**Computed density, volume per atom and formation energy across crystals that contain silicon**

For this exercise we computed the density, volume per atom and formation energy of 13 crystals that contain silicon with PET-OMAD-S, using UPET, and collected the results in the following table. The mean atomic mass in the table is not a result of the calculations, since it follows directly from the chemical formula.

```
crystal     structure  density (g/cm³)  volume per atom (Å³)  formation energy (eV/atom)  mean atomic mass (u)
Si5SnN8           I-4             4.21                10.466                      -0.883                    27
HfSiGeN4           Cm             7.47                10.644                      -0.816                    48
HfTi3Si3Ge         Pm             6.47                15.370                      -0.806                    60
Hf2TiIrSi4         Pm             9.59                15.348                      -0.672                    89
TiNb2Si6         C222             5.22                14.216                      -0.660                    45
ZrHf2MoSi8       C222             7.00                15.204                      -0.600                    64
W2Si3Ge          Cmmm            10.55                13.765                      -0.324                    87
Mg6SiGe2         Immm             2.76                21.302                      -0.245                    35
WSiGe              Cm            11.14                14.143                      -0.220                    95
TiSiC2          P-4m2             3.56                11.649                      -0.044                    25
Ta3NbSi4C8      I-4m2             7.19                12.181                       0.146                    53
SiSn2Pb           R3m             6.10                32.179                       0.220                   118
Si3C2              Cm             3.05                11.780                       0.413                    22
```

There is a general tendency in the table for the density to increase as the mean atomic mass increases. Not every pair follows the trend. Compare SiSn2Pb and HfSiGeN4: the mean atomic mass is 118 u for SiSn2Pb and 48 u for HfSiGeN4, while the density is 6.10 g/cm³ and 7.47 g/cm³, so here the density is lower for the crystal whose mean atomic mass is higher. Why is SiSn2Pb less dense than HfSiGeN4 despite its heavier atoms? Its atoms each take up 32.179 Å³, whereas those of HfSiGeN4 need only 10.644 Å³, and since density equals mean atomic mass over volume per atom, that is what decides the comparison. If we split the table into the 3 crystals that contain carbon and the remaining ones, the mean density is 4.60 g/cm³ for the first group and 7.05 g/cm³ for the second. The density ranges from 2.76 g/cm³ for Mg6SiGe2 up to 11.14 g/cm³ for WSiGe.